### The surface energy and mean nearest-neighbour distance of films with (001) faces

The 10 films with (001) faces in the table below were calculated with PBEsol in VASP 6.6.1, and for each we give the surface energy and mean nearest-neighbour distance.

```
crystal        crystal structure    film  surface energy (J/m²)  mean nearest-neighbour distance (Å)
KI(001)                rock salt   7.0 Å                  0.094                               3.4677
BiSb(001)                   P2/c  12.8 Å                  0.299                               2.9322
LaS(001)               rock salt   8.7 Å                  0.647                               2.8222
Mg2Ag(001)                I4/mmm   5.0 Å                  0.787                               2.8169
TiO2(001)                 P2_1/c   7.4 Å                  0.885                               1.8291
VC(001)                rock salt  18.5 Å                  1.476                               2.0196
HfGa2(001)              I4_1/amd  12.6 Å                  1.525                               2.7677
ZrNi4As2(001)           P4_2/mnm   3.7 Å                  1.739                               2.3735
CoIrSi2(001)                P2_1  13.7 Å                  1.823                               2.3453
TiPt(001)                   Pmma  19.3 Å                  1.976                               2.7020
```

Looking at the mean nearest-neighbour distance, the largest value belongs to KI(001) (3.4677 Å) and the smallest to TiO2(001) (1.8291 Å). Crystals with a larger mean nearest-neighbour distance mostly show a lower surface energy, although not every pair need follow this.

TiPt(001) and TiO2(001) run against this pattern. TiPt(001) has the larger mean nearest-neighbour distance (2.7020 Å vs. 1.8291 Å), and still its surface energy, 1.976 J/m², is higher than the 0.885 J/m² found for TiO2(001). With a nearly equal mean nearest-neighbour distance (2.8222 Å versus 2.7677 Å), LaS(001) and HfGa2(001) still have a markedly different surface energy, 0.647 J/m² versus 1.525 J/m².